The table below lists the formation energy and volume per atom of 8 crystals that contain ruthenium, calculated with PBEsol in SIESTA. The formula alone determines the mean atomic mass, so that column is not a result of the calculations.

```
crystal                formation energy (eV/atom)  volume per atom (Å³)  mean atomic mass (u)
RuO2 (I4_1/amd)                             -0.98                  11.9                 44.36
TiRuBi2O6 (R-3m)                            -1.70                  12.3                 66.29
ZnCoRuGe (F-43m)                            -0.15                  12.5                 74.50
Ni2PtRuSi4 (Pm)                             -0.62                  13.1                 65.73
GaRu2P (P2_1)                               -0.46                  13.6                 75.71
NiRuSi (half-Heusler)                        0.05                  13.6                 62.62
GaRu3 (Cu3Au type)                           0.17                  13.7                 93.23
Ta2NiRuSi2 (R-3m)                           -0.13                  16.2                 96.31
```

In most cases a crystal with a larger volume per atom than another also has a higher formation energy. RuO2 and TiRuBi2O6 break the rule: TiRuBi2O6 has a larger volume per atom (12.3 Å³ against 11.9 Å³) and still a lower formation energy (-1.70 eV/atom against -0.98 eV/atom). The formation energy ranges from -1.70 eV/atom for TiRuBi2O6 up to 0.17 eV/atom for GaRu3.